### Table: layer spacing, effective hole mass, minimum direct gap and effective electron mass for sheets that contain bismuth

In this table you will find 6 sheets that contain bismuth. I computed their layer spacing, effective hole mass, minimum direct gap and effective electron mass with rVV10, running the unnamed code.

| crystal | layer spacing (Å) | hole mass (mₑ) | minimum direct gap (eV) | electron mass (mₑ) |
|---|---|---|---|---|
| GeBiTe3 | 7.227 | 0.5 | 0.695 | 0.09 |
| Bi3SbTe6 | 10.411 | 0.2 | 0.506 | 0.08 |
| SiBiTe3 | 7.206 | 0.5 | 1.076 | 0.11 |
| Bi2Te3 | 10.677 | 0.3 | 0.571 | 0.07 |
| Bi3SbTe5Se | 10.305 | 0.2 | 0.465 | 0.08 |
| GeBi2Te4 | 14.256 | 0.3 | 0.603 | 0.10 |

I find the largest minimum direct gap for SiBiTe3, at 1.076 eV, and the smallest for Bi3SbTe5Se, at 0.465 eV. Broadly, I see effective hole mass and minimum direct gap rising and falling together here, in the sense that a larger effective hole mass tends to come with a larger minimum direct gap.